### Point defects in crystals that contain silicon: computed change in volume per atom, distance to the site's neighbours and maximum gap near the Fermi level

The table below covers 9 point defects in crystals that contain silicon. Its columns give the change in volume per atom, distance to the site's neighbours and maximum gap near the Fermi level. None of these values was measured. They come from r2SCANh calculations in the unnamed plane-wave code.

```
crystal     crystal structure                      defect  change in volume (%)  mean distance to neighbours (Å)  max. gap near the Fermi level (eV)
SiO2                    I-42d                    12.5% Fe                   0.5                             1.76                                2.31
Si2N2O                 Cmc2_1  Mo-doped, cell of 60 atoms                   1.5                             1.93                                2.91
Si3N4                  P6_3/m                    4.17% Nb                   1.8                             1.97                                2.06
ZnAg2SiO4                  Pc  Cd-doped, cell of 32 atoms                   2.1                             2.15                                1.75
SiC               zinc blende   S-doped, cell of 54 atoms                   1.7                             2.20                                1.92
ZnCu2SiSe4             Pmn2_1                    12.5% Cd                   0.8                             2.63                                1.63
WSi2                   P6_222  Ge-doped, cell of 27 atoms                   0.7                             2.64                                0.52
BaSi2                    Pnma  Zn-doped, cell of 48 atoms                   0.0                             2.71                                1.20
Sr3SiO                   Pnma   S-doped, cell of 40 atoms                   4.2                             2.80                                1.17
```

The largest maximum gap near the Fermi level belongs to Mo-doped Si2N2O (2.91 eV). The smallest maximum gap near the Fermi level belongs to Ge-doped WSi2 (0.52 eV). The maximum gap near the Fermi level and the distance to the site's neighbours mostly move in opposite directions here. Where the maximum gap near the Fermi level is larger, the distance to the site's neighbours is usually smaller. Compare Mo-doped Si2N2O with SiO2 with 12.5% Fe. The maximum gap near the Fermi level is 2.91 eV for Mo-doped Si2N2O and 2.31 eV for SiO2 with 12.5% Fe. By the tendency, you would expect the opposite of what we find: the distance to the site's neighbours of Mo-doped Si2N2O is larger, 1.93 Å against 1.76 Å.